The table lists the minimum direct gap and electron affinity of 9 films with (110) faces. The values were calculated with PBEsol in CP2K 2026.2. All structures were first relaxed with PBE. The values were then calculated on these structures.

| crystal | crystal structure | film | minimum direct gap (eV) | electron affinity (eV) |
|---|---|---|---|---|
| In2AsP(110) | I-42d | 17.2 Å | 0.52 | 4.42 |
| AgIO4(110) | I-42m | 11.1 Å | 0.81 | 6.35 |
| InP(110) | zinc blende | 12.6 Å | 0.96 | 4.36 |
| MgZnCd2S2O2(110) | Amm2 | 8.7 Å | 1.17 | 4.43 |
| InAlN2(110) | I-42d | 6.7 Å | 1.22 | 4.42 |
| LiInTe2(110) | I-42d | 9.2 Å | 1.61 | 3.93 |
| CsH(110) | CsCl type | 13.6 Å | 2.47 | 0.60 |
| BN(110) | zinc blende | 5.1 Å | 3.24 | 4.01 |
| SiO2(110) | C222_1 | 4.4 Å | 5.31 | 3.05 |

The minimum direct gap and the electron affinity tend to move in opposite directions. A larger minimum direct gap usually goes with a smaller electron affinity. MgZnCd2S2O2(110) goes against this tendency when set beside In2AsP(110). Its minimum direct gap is larger (1.17 eV against 0.52 eV). Its electron affinity is larger (4.43 eV against 4.42 eV). The electron affinity ranges from 0.60 eV for CsH(110) to 6.35 eV for AgIO4(110).